The table lists the net spin moment per atom and density of states near the Fermi level of 9 films that contain nickel. I calculated all values with PBEsol in FLEUR MaX-R8.1. The crystal structures used here had been relaxed beforehand with PBE.

\begin{tabular}{lrrrr}
\hline
crystal & crystal structure & film & net moment per atom (μB) & DOS within 0.2 eV of the Fermi level (states/eV per atom) \\
\hline
FeNi(110) & P4/mmm & 7.1 Å & 1.73 & 1.1 \\
Co2NiIr(100) & – & 10 Å, Co at the surface & 1.12 & 1.3 \\
Co2Ni5(110) & – & 9 Å, Co at the surface & 1.02 & 1.5 \\
Ni2Pt(100) & Immm & 5.3 Å & 0.66 & 2.0 \\
Ni3Pd2(100) & C2/m & 3.7 Å & 0.65 & 1.9 \\
Ni5Pt2(110) & – & 9 Å, Pt at the surface & 0.59 & 1.8 \\
NiPt(110) & P4/mmm & 15.4 Å & 0.56 & 1.6 \\
Al2CoNi(110) & P4/mmm & 8.2 Å & 0.05 & 0.6 \\
NiPt2Mo(100) & – & 9 Å, Ni at the surface & 0.00 & 1.2 \\
\hline
\end{tabular}

In this set, Ni2Pt(100) has the highest density of states near the Fermi level and Al2CoNi(110) the lowest density of states near the Fermi level, with values of 2.0 states/eV per atom and 0.6 states/eV per atom. In this table, the net spin moment per atom and the density of states near the Fermi level show no clear relation.